### The shear modulus, transverse speed of sound, density and mean nearest-neighbour distance of crystals of 5 elements

This table collects 12 crystals of 5 elements together with their shear modulus, transverse speed of sound, density and mean nearest-neighbour distance. The values come from calculations with PET-OMat-S, run in UPET 0.3.1.

| crystal | shear modulus (GPa) | transverse speed of sound (km/s) | density (g/cm³) | mean nearest-neighbour distance (Å) |
|---|---|---|---|---|
| NbVZnCdO7 (P1) | 26 | 2.429 | 4.419 | 1.8497 |
| Mg4HfSi2SnN8 (P1) | 77 | 4.058 | 4.669 | 1.8789 |
| MgCdGePbO6 (R3) | 62 | 2.969 | 7.044 | 2.0106 |
| ZrHfTi3MoN6 (Cm) | 132 | 4.120 | 7.787 | 2.1283 |
| BaSrVSbO6 (F-43m) | 53 | 2.955 | 6.084 | 2.1867 |
| Al4GaInB2P8 (Pm) | 52 | 4.107 | 3.091 | 2.2120 |
| Zn4Be2TeSe3S2 (Cm) | 32 | 2.640 | 4.623 | 2.3058 |
| TiZnCu2Se2S2 (Ama2) | 17 | 1.934 | 4.607 | 2.3392 |
| AlGa3In4As4P4 (P1) | 34 | 2.714 | 4.649 | 2.4762 |
| MnCuAgSnSe4 (I-4) | 16 | 1.719 | 5.321 | 2.4954 |
| Mg2Hg2Ge3PbAs8 (C2) | 22 | 1.979 | 5.621 | 2.5396 |
| SnPb3TeSe2S (Pmmm) | 22 | 1.733 | 7.312 | 3.0543 |

As a general tendency, the transverse speed of sound is higher where the shear modulus is higher. MgCdGePbO6 and Al4GaInB2P8 go against this. With 62 GPa, MgCdGePbO6 has the higher shear modulus (for Al4GaInB2P8 it is 52 GPa), but the transverse speed of sound of MgCdGePbO6, 2.969 km/s, is lower than that of Al4GaInB2P8, 4.107 km/s.

BaSrVSbO6 and Al4GaInB2P8 are close in shear modulus, 53 GPa against 52 GPa, yet they differ clearly in transverse speed of sound, 2.955 km/s against 4.107 km/s. Of all the crystals in the table, ZrHfTi3MoN6 has the highest shear modulus, 132 GPa, and MnCuAgSnSe4 has the lowest, 16 GPa.